## Computed distance to the site's neighbours and change in volume per atom across point defects in crystals that contain gallium

The table lists the distance to the site's neighbours and change in volume per atom of 12 point defects in crystals that contain gallium, calculated with PBE+D3(BJ) in the unnamed plane-wave code.

| crystal | crystal structure | defect | mean distance to neighbours (Å) | change in volume (%) |
|---|---|---|---|---|
| Ga4TeSe2S | P3m1 | I-doped, cell of 32 atoms | 2.810 | 3.3 |
| Ga3InSeS3 | P3m1 | I-doped, cell of 32 atoms | 2.813 | 1.9 |
| GaInS2 | P-6m2 | 25% Br | 2.871 | 1.1 |
| Ga3InSe3S | P3m1 | 16.7% Cd | 2.612 | 0.7 |
| GaIn3Se4 | P3m1 | Br-doped, cell of 32 atoms | 2.821 | 0.3 |
| Ga3InTeSe3 | P3m1 | Si-doped, cell of 32 atoms | 2.406 | −0.2 |
| Ga4Te3Se | P-3m1 | Bi-doped, cell of 48 atoms | 2.693 | −0.5 |
| Ga2TeSe | P-6m2 | Sb-doped, cell of 32 atoms | 2.618 | −0.9 |
| Ga2Tl2Se3S | P3m1 | 8.33% P | 2.362 | −1.0 |
| Ga4TeSe3 | P3m1 | As-doped, +2.4% biaxial strain in the (0001) plane, cell of 32 atoms | 2.457 | −1.1 |
| Ga2In2Se3S | P3m1 | P-doped, cell of 32 atoms | 2.383 | −1.3 |
| GaIn3Te2Se2 | P3m1 | 16.7% Si | 2.576 | −2.6 |

Crystals with a larger change in volume per atom mostly have a larger distance to the site's neighbours as well, though not without exception. Ga2Tl2Se3S with 8.33% P has a larger change in volume per atom than GaIn3Te2Se2 with 16.7% Si (−1.0 % against −2.6 %), yet its distance to the site's neighbours is smaller: 2.362 Å against 2.576 Å. The largest distance to the site's neighbours in the table belongs to GaInS2 with 25% Br (2.871 Å), the smallest to Ga2Tl2Se3S with 8.33% P (2.362 Å).